### Formation energy and volume per atom of crystals that contain iridium

The values of formation energy and volume per atom shown here for 6 crystals that contain iridium were obtained from calculations with PBE, run in VASP 6.6.1. The mean atomic mass depends only on the formula of a crystal and is therefore not part of the calculated results.

| crystal | structure | formation energy (eV/atom) | volume per atom (Å³) | mean atomic mass (u) |
|---|---|---|---|---|
| Ti6Fe16Ir7 | Fm-3m | −0.14 | 13.9 | 87.11 |
| Tm2Cr3Ir9As7 | P-6 | −0.39 | 16.2 | 130.87 |
| In7FeIr2 | Fmm2 | −0.04 | 21.6 | 124.40 |
| Cr6IrRuN2 | P4/mmm | −0.23 | 11.0 | 63.33 |
| CoIr2Si6 | P-3m1 | −0.48 | 14.7 | 67.99 |
| MnIrRuSn7 | Fmm2 | −0.11 | 21.4 | 117.92 |

Of all the entries, In7FeIr2 reaches the largest volume per atom and Cr6IrRuN2 the smallest, with 21.6 Å³ and 11.0 Å³ respectively. In most pairs of crystals, the one with the higher mean atomic mass also has the larger volume per atom. The tendency does not hold for Ti6Fe16Ir7 and CoIr2Si6. Although the mean atomic mass of Ti6Fe16Ir7 is higher (87.11 u compared with 67.99 u), its volume per atom of 13.9 Å³ is smaller than the 14.7 Å³ of CoIr2Si6.